For 11 crystals of space group Cmmm, the volume per atom and density were calculated with PET-OMat-S in UPET and collected in the table below. Unlike the other columns, the mean atomic mass was derived from the formula rather than calculated.

<table>
<tr><th>crystal</th><th>mean atomic mass (u)</th><th>volume per atom (Å³)</th><th>density (g/cm³)</th></tr>
<tr><td>FeNiF4</td><td>31.75</td><td>12.2</td><td>4.3</td></tr>
<tr><td>HfTiO4</td><td>48.39</td><td>11.7</td><td>6.9</td></tr>
<tr><td>SiPbO4</td><td>49.88</td><td>11.2</td><td>7.4</td></tr>
<tr><td>HfTiCo4Si4</td><td>57.44</td><td>13.1</td><td>7.3</td></tr>
<tr><td>CoNi3</td><td>58.75</td><td>10.8</td><td>9.0</td></tr>
<tr><td>ZrHfNi4Si4</td><td>61.68</td><td>13.6</td><td>7.5</td></tr>
<tr><td>TaAlSe2O2</td><td>66.31</td><td>16.1</td><td>6.9</td></tr>
<tr><td>GdCoNi4</td><td>75.16</td><td>13.7</td><td>9.1</td></tr>
<tr><td>Ni3PtGe4</td><td>82.71</td><td>14.0</td><td>9.8</td></tr>
<tr><td>BiSbTe2O2</td><td>102.99</td><td>24.3</td><td>7.0</td></tr>
<tr><td>Pb3Te2S</td><td>151.48</td><td>32.9</td><td>7.6</td></tr>
</table>

No crystal in the table exceeded Pb3Te2S in volume per atom, which came to 32.9 Å³, and none fell below CoNi3, at 10.8 Å³. The crystals with the higher mean atomic mass generally also had the larger volume per atom. Compared with FeNiF4, CoNi3 had a higher mean atomic mass, 58.75 u against 31.75 u, but a smaller volume per atom, 10.8 Å³ against 12.2 Å³, contrary to the tendency.